In this exercise we work with 6 point defects in crystals that contain thallium, whose gap between filled and empty levels and maximum atomic spin moment were computed at the LDA level in CP2K. Structural relaxation was not part of these runs: it had been done before with PBEsol.

```
crystal        crystal structure                                                                defect  gap between filled and empty levels (eV)  max. spin moment of an atom (μB)
TlAgGeF6                   F-43m                                             V-doped, cell of 36 atoms                                      0.00                              1.03
Tl3AsS3                      R3m  Sn-doped, +1.6% biaxial strain in the (0001) plane, cell of 28 atoms                                      0.02                              0.31
VTlO3                       Pbcm                                             N-doped, cell of 40 atoms                                      0.32                              0.49
TlPF6                       R-3m    Cd-doped, −1% biaxial strain in the (0001) plane, cell of 32 atoms                                      0.23                              0.96
Al3Tl3SbAs2P3               P31m                   Tl vacancy (next to 3 P and 1 Sb), cell of 35 atoms                                      0.00                              0.57
VTl3Se4                    I-43m                                             P-doped, cell of 32 atoms                                      0.00                              0.35
```

No clear connection between gap between filled and empty levels and maximum atomic spin moment can be read from these values.